## Worked example on crystals with the diamond structure: density and lattice parameter a

The table below listed the density and lattice parameter a of 20 crystals with the diamond structure, all calculated with r2SCAN in VASP 6.6.1.

```
crystal  density (g/cm³)  a (Å)
Ba                   4.0   7.69
Br                   3.1   6.96
Mg                   1.0   6.87
La                   6.2   6.66
In                   5.2   6.64
Sc                   2.3   6.38
Se                   4.2   6.29
Zr                   5.1   6.20
Ag                   6.2   6.12
As                   4.4   6.07
Ta                  10.9   6.04
Ga                   4.8   5.77
Pt                  13.8   5.72
Ge                   5.3   5.68
Os                  15.1   5.51
Tc                   7.7   5.50
Rh                   8.4   5.47
Ru                   8.4   5.42
Cu                   5.8   5.26
Fe                   6.7   4.80
```

- The table showed a tendency for the lattice parameter a to be smaller in crystals whose density was higher.
- This did not hold for Ta and Cu. Although the density was higher for Ta (10.9 g/cm³) than for Cu (5.8 g/cm³), the lattice parameter a of Ta (6.04 Å) was larger than that of Cu (5.26 Å).
- The lattice parameter a was largest for Ba and smallest for Fe, with values of 7.69 Å and 4.80 Å.